Computed formation energies across crystals of space group I-4

We report the formation energies of 9 crystals of space group I-4. The values were obtained from RPA@r2SCAN calculations in VASP 6.6.1. All structures were first relaxed with HSE06, a method other than the one used here. The column for mean atomic mass is derived from the formula, not from the calculations.

| crystal | formation energy (eV/atom) | mean atomic mass (u) |
|---|---|---|
| GeCO4 | -1.396 | 25 |
| LiAgB2O4 | -2.003 | 25 |
| SiGeO4 | -2.416 | 27 |
| LiAgB2S4 | -0.727 | 33 |
| SnSiO4 | -2.247 | 35 |
| ZnAgPO4 | -1.773 | 38 |
| GeSnO4 | -1.636 | 43 |
| ZnAgAsO4 | -1.304 | 45 |
| SrCaTiPtO6 | -2.512 | 47 |

The formation energy does not follow the mean atomic mass in any clear way here. The mean formation energy is -1.452 eV/atom among the 4 crystals that contain silver and -2.041 eV/atom among the others. Across the table, the formation energy spans from -2.512 eV/atom for SrCaTiPtO6 up to -0.727 eV/atom for LiAgB2S4.